Minimum direct gaps of crystals of space group Imm2 that contain germanium

This table gathers calculated values of minimum direct gaps for 6 crystals of space group Imm2 that contain germanium. The calculations used PBE0@PBE and were run in GPAW 26.7.0. The geometries used here come from earlier relaxations with r2SCAN. We list the mean atomic mass for reference. It follows from the formula.

| crystal | minimum direct gap (eV) | mean atomic mass (u) |
|---|---|---|
| Si3Ge3N8 | 4.1 | 30 |
| Si5Ge | 2.3 | 36 |
| Si2Ge | 2.3 | 43 |
| SiGe5 | 1.8 | 65 |
| Si2Ge3Sn | 1.9 | 65 |
| Si3Ge5Sn2 | 1.5 | 68 |

The minimum direct gap is largest for Si3Ge3N8 (4.1 eV) and smallest for Si3Ge5Sn2 (1.5 eV). As a general tendency, the mean atomic mass is lower in crystals whose minimum direct gap is larger.